**Table of density of states at the Fermi level and Fermi velocity for crystals of two elements**

We calculate the density of states at the Fermi level and Fermi velocity of 6 crystals of two elements with PBEsol, using CP2K, and collect the results in the table below. The mean atomic mass is not a result of the calculations. It follows directly from the formula.

\begin{tabular}{lrrr}
\hline
crystal & DOS at the Fermi level (states/eV per atom) & mean atomic mass (u) & mean Fermi velocity (×10⁵ m/s) \\
\hline
TiN (rock salt) & 0.4 & 31 & 7.4 \\
PtW (P4/nmm) & 0.5 & 189 & 5.7 \\
TiCu (P4/nmm) & 0.6 & 56 & 4.0 \\
MnNi3 (Cu3Au type) & 0.8 & 58 & 2.8 \\
VSi (rock salt) & 1.0 & 40 & 3.7 \\
TiTa (Cmmm) & 1.7 & 114 & 3.7 \\
\hline
\end{tabular}

Sort the table by density of states at the Fermi level, and the Fermi velocity mostly decreases along it. TiTa does not fit this tendency: its density of states at the Fermi level is higher than that of MnNi3 (1.7 states/eV per atom against 0.8 states/eV per atom), yet its Fermi velocity is higher, 3.7 ×10⁵ m/s against 2.8 ×10⁵ m/s. TiN has the highest Fermi velocity in the table, 7.4 ×10⁵ m/s, and MnNi3 has the lowest, 2.8 ×10⁵ m/s.